The table below covers 6 platinum-doped crystals that contain oxygen. The maximum atomic spin moment, maximum gap near the Fermi level and change in volume per atom in it were calculated with HSE06, using the unnamed plane-wave code.

```
crystal  crystal structure                      defect  max. spin moment of an atom (μB)  max. gap near the Fermi level (eV)  change in volume (%)
SiO2              P4_12_12  Pt-doped, cell of 24 atoms                               0.8                                3.13                  1.53
MgO              rock salt  Pt-doped, cell of 54 atoms                               1.3                                3.05                  1.48
Ni2SiO4             spinel  Pt-doped, cell of 28 atoms                               1.8                                2.33                  3.71
Nb2O5                 C2/c  Pt-doped, cell of 28 atoms                               0.7                                2.24                 -0.83
AuPO4                 C2/c  Pt-doped, cell of 36 atoms                               0.5                                1.85                  0.27
AlCuO2            P6_3/mmc  Pt-doped, cell of 32 atoms                               0.3                                1.18                  0.47
```

Among these crystals, Pt-doped Ni2SiO4 has the largest change in volume per atom, 3.71 %, while Pt-doped Nb2O5 has the smallest, -0.83 %. A crystal with a larger change in volume per atom here usually also has a larger maximum atomic spin moment, though it isn't a strict rule. If you compare Pt-doped AlCuO2 with Pt-doped Nb2O5, it goes against the trend. Pt-doped AlCuO2 has the larger change in volume per atom (0.47 % against -0.83 %), and still its maximum atomic spin moment (0.3 μB) is smaller than that of Pt-doped Nb2O5 (0.7 μB).